Elastic constant C44, bulk modulus and Young's modulus of crystals with the Heusler structure

We calculated the elastic constant C44, bulk modulus and Young's modulus of 20 crystals with the Heusler structure with PBEsol, using VASP. The results are listed below.

| crystal | C44 (GPa) | bulk modulus (GPa) | Young's modulus (GPa) |
|---|---|---|---|
| LaZnHg2 | 7.5 | 68.91 | 26 |
| Ni2AgGe | 17.4 | 174.52 | 30 |
| KNa2Sb | 17.8 | 20.51 | 34 |
| Ba2AuP | 22.2 | 44.01 | 63 |
| Ac2ZnPb | 22.6 | 46.74 | 42 |
| TmInAu2 | 31.5 | 92.55 | 62 |
| TmInAg2 | 34.2 | 79.42 | 54 |
| TiTaMo2 | 38.1 | 215.01 | 136 |
| LiGa2Au | 38.2 | 80.00 | 41 |
| YInAu2 | 39.6 | 106.57 | 74 |
| AgPd2Bi | 52.6 | 133.03 | 70 |
| ScAlAg2 | 59.4 | 107.31 | 88 |
| Ti2CrPt | 59.5 | 204.23 | 205 |
| TiNi2Sn | 79.1 | 174.24 | 116 |
| TiGaCu2 | 100.6 | 151.46 | 137 |
| LiGa2Co | 103.8 | 118.09 | 153 |
| LiAl2Ru | 106.7 | 131.51 | 168 |
| LiNi2Ge | 111.5 | 149.06 | 130 |
| CrAlFe2 | 129.9 | 235.95 | 310 |
| FeCo2Si | 146.0 | 231.92 | 226 |

Of all entries, CrAlFe2 has the highest bulk modulus (235.95 GPa) and KNa2Sb the lowest bulk modulus (20.51 GPa). Compared pair by pair, the crystal whose Young's modulus is higher usually has the higher bulk modulus too.

YInAu2 and Ni2AgGe run counter to this tendency. The Young's modulus of YInAu2 (74 GPa) exceeds that of Ni2AgGe (30 GPa), whereas the bulk modulus of YInAu2 (106.57 GPa) is lower than that of Ni2AgGe (174.52 GPa). For the 4 entries that contain titanium, the mean bulk modulus comes to 186.24 GPa. The other entries average 113.76 GPa.